## Crystals that contain indium, calculated volume per atom, formation energy and density

For 18 crystals that contain indium, the volume per atom, formation energy and density were computed at the PBEsol level in VASP and are listed here. The mean atomic mass needed no calculation beyond the formula.

<table>
<tr><th>crystal</th><th>mean atomic mass (u)</th><th>volume per atom (Å³)</th><th>formation energy (eV/atom)</th><th>density (g/cm³)</th></tr>
<tr><td>Ga6InN7 (R-3m)</td><td>45</td><td>9.857</td><td>-0.1114</td><td>7.59</td></tr>
<tr><td>Y3AlGaIn3N8 (C222)</td><td>51</td><td>12.455</td><td>-0.7381</td><td>6.83</td></tr>
<tr><td>MgInHC (P4/mmm)</td><td>38</td><td>12.550</td><td>0.5155</td><td>5.03</td></tr>
<tr><td>Sr2VInO6 (P4/mmm)</td><td>44</td><td>12.729</td><td>-2.4400</td><td>5.70</td></tr>
<tr><td>InCuPd2 (P3m1)</td><td>98</td><td>15.806</td><td>0.0590</td><td>10.27</td></tr>
<tr><td>In4C3 (R-3m)</td><td>71</td><td>16.724</td><td>0.9759</td><td>7.03</td></tr>
<tr><td>InB5Sb4As2 (P3m1)</td><td>67</td><td>18.615</td><td>0.3322</td><td>5.99</td></tr>
<tr><td>InFeH2Se4 (Pm)</td><td>61</td><td>19.277</td><td>-0.1356</td><td>5.26</td></tr>
<tr><td>Ga3InS4 (Pm)</td><td>57</td><td>20.737</td><td>-0.5707</td><td>4.53</td></tr>
<tr><td>Ga5In2Sb5N2 (Cm)</td><td>87</td><td>21.658</td><td>-0.0213</td><td>6.65</td></tr>
<tr><td>Al4InAs2P3 (Imm2)</td><td>47</td><td>22.333</td><td>-0.4396</td><td>3.46</td></tr>
<tr><td>Mg2In4SbAs (Cc)</td><td>88</td><td>24.561</td><td>-0.0986</td><td>5.95</td></tr>
<tr><td>GaIn6P7 (R3m)</td><td>70</td><td>24.635</td><td>-0.2153</td><td>4.70</td></tr>
<tr><td>In4BSb2P3 (Cm)</td><td>81</td><td>24.970</td><td>0.0544</td><td>5.36</td></tr>
<tr><td>AlGa3InSbAs4 (Cm)</td><td>77</td><td>24.980</td><td>-0.2447</td><td>5.13</td></tr>
<tr><td>In2Tl (P6/mmm)</td><td>145</td><td>27.062</td><td>0.0215</td><td>8.88</td></tr>
<tr><td>Ga2InSb2P (I-4m2)</td><td>88</td><td>27.356</td><td>-0.1038</td><td>5.35</td></tr>
<tr><td>Cs2InAgBr5Cl (I4mm)</td><td>92</td><td>31.758</td><td>-1.3140</td><td>4.83</td></tr>
</table>

There was a general trend in the table for the volume per atom to be larger when the mean atomic mass was higher. The trend did not hold for InCuPd2 and GaIn6P7: InCuPd2 had the higher mean atomic mass (98 u, against 70 u for GaIn6P7), but its volume per atom, 15.806 Å³, was smaller than that of GaIn6P7, 24.635 Å³. Another case that did not fit was In4C3 compared with Al4InAs2P3. With 71 u, In4C3 had the higher mean atomic mass of the two (Al4InAs2P3: 47 u). Its volume per atom, however, was smaller, with 16.724 Å³ for In4C3 and 22.333 Å³ for Al4InAs2P3. Averaged over the 3 crystals that contain nitrogen, the volume per atom was 14.657 Å³. For the remaining crystals the mean was 21.606 Å³.